# Computed transverse speed of sound and bulk modulus in crystals of space group P-31m

Each of the 6 crystals of space group P-31m below was calculated with PBEsol in GPAW 26.7.0, and the table gives the resulting transverse speed of sound and bulk modulus.

| crystal | transverse speed of sound (km/s) | bulk modulus (GPa) |
|---|---|---|
| SrPd2O6 | 2.46 | 97 |
| SrPt2O6 | 2.21 | 96 |
| HgAs2O6 | 2.47 | 141 |
| SrNi2O6 | 2.92 | 111 |
| PbAs2O6 | 2.97 | 124 |
| MgSn2Br6 | 1.56 | 33 |

The transverse speed of sound and the bulk modulus tend to go together. A higher transverse speed of sound usually comes with a higher bulk modulus. Compare SrNi2O6 and HgAs2O6: the transverse speed of sound is 2.92 km/s for SrNi2O6 and 2.47 km/s for HgAs2O6, while the bulk modulus is 111 GPa and 141 GPa. So here the higher transverse speed of sound goes with the lower bulk modulus.

The highest transverse speed of sound in the set belongs to PbAs2O6 at 2.97 km/s, the lowest to MgSn2Br6 at 1.56 km/s. Compare SrPd2O6 and HgAs2O6. Their transverse speeds of sound nearly match (2.46 km/s against 2.47 km/s), while their bulk moduli are clearly apart (97 GPa against 141 GPa). For SrNi2O6 2.92 km/s, SrPd2O6 2.46 km/s, SrPt2O6 2.21 km/s, where one element moves down its group, the transverse speed of sound goes down at each step.